Formation energy, mean nearest-neighbour distance, density and band gap calculated for crystals that contain arsenic

The following table summarizes the formation energy, mean nearest-neighbour distance, density and band gap of 6 crystals that contain arsenic, as calculated with GPAW 26.7.0 at the LDA level.

| crystal | formation energy (eV/atom) | mean nearest-neighbour distance (Å) | density (g/cm³) | band gap (eV) |
|---|---|---|---|---|
| Al4As3P (P3m1) | -0.494 | 2.406 | 3.5 | 1.542 |
| Al2GaSbAs2 (I-4m2) | -0.283 | 2.485 | 4.5 | 0.974 |
| Al4SbAsP2 (Pmm2) | -0.421 | 2.416 | 3.4 | 0.464 |
| Ga6SbAs5 (P3m1) | -0.266 | 2.449 | 5.5 | 0.000 |
| TaWMoAs2P (Cm) | -0.435 | 2.489 | 11.5 | 0.000 |
| TaAsI (P-6m2) | -0.213 | 2.686 | 9.7 | 0.000 |

Averaged over the 3 crystals that contain aluminium, the band gap is 0.993 eV. For the rest of the table, the average is 0.000 eV. In most cases, the density is lower where the band gap is larger. A deviation is observed for Al4As3P compared with Al4SbAsP2. Its band gap is larger (1.542 eV against 0.464 eV), but its density (3.5 g/cm³) is higher than that of Al4SbAsP2 (3.4 g/cm³).

Band gaps calculated with LDA are usually smaller than measured ones.